Below are 17 crystals that contain oxygen with their minimum direct gap, mean nearest-neighbour distance and formation energy, as calculated using SIESTA with optB88-vdW.

| crystal | structure | minimum direct gap (eV) | mean nearest-neighbour distance (Å) | formation energy (eV/atom) |
|---|---|---|---|---|
| PbO | wurtzite | 1.8 | 2.43 | -1.1371 |
| NaBiO3 | R-3 | 0.9 | 2.20 | -1.2717 |
| GeSnO3 | Amm2 | 1.9 | 2.00 | -1.4672 |
| TiC2O6 | C222 | 2.7 | 1.44 | -1.6580 |
| ZnIn4CdO8 | F-43m | 1.0 | 2.16 | -1.6918 |
| MgGeO3 | C2/c | 2.9 | 1.83 | -2.3572 |
| MgZnO2 | Pmmn | 2.9 | 2.12 | -2.4976 |
| LuAlGa2O6 | R3 | 2.9 | 1.97 | -2.7357 |
| Sr2NbGaO6 | Fm-3m | 3.2 | 2.16 | -3.0535 |
| Ta2O5 | Pmm2 | 2.6 | 1.94 | -3.1352 |
| SrO | NiAs type | 3.2 | 2.58 | -3.1560 |
| Ba2ZrSnO6 | Fm-3m | 3.5 | 2.28 | -3.2150 |
| BaNaZrTaO6 | F-43m | 2.6 | 2.20 | -3.3318 |
| YVO4 | I4_1/amd | 2.8 | 1.82 | -3.3866 |
| LaLuAl2O6 | R32 | 4.8 | 2.00 | -3.6328 |
| ZrO2 | C2/m | 4.5 | 2.02 | -3.7799 |
| HfO2 | P2_1/c | 4.0 | 2.08 | -3.9674 |

The highest formation energy in the table belongs to PbO (-1.1371 eV/atom), the lowest to HfO2 (-3.9674 eV/atom). Where minimum direct gap is larger, formation energy is usually lower. Compare MgGeO3 with BaNaZrTaO6. The minimum direct gap of MgGeO3 is larger (2.9 eV against 2.6 eV), yet its formation energy (-2.3572 eV/atom) is higher than that of BaNaZrTaO6 (-3.3318 eV/atom). The 3 crystals that contain zirconium have a mean formation energy of -3.4422 eV/atom. The others average -2.5106 eV/atom. Calculations of this kind do not show whether all of these crystals can be made, and some exist only on paper.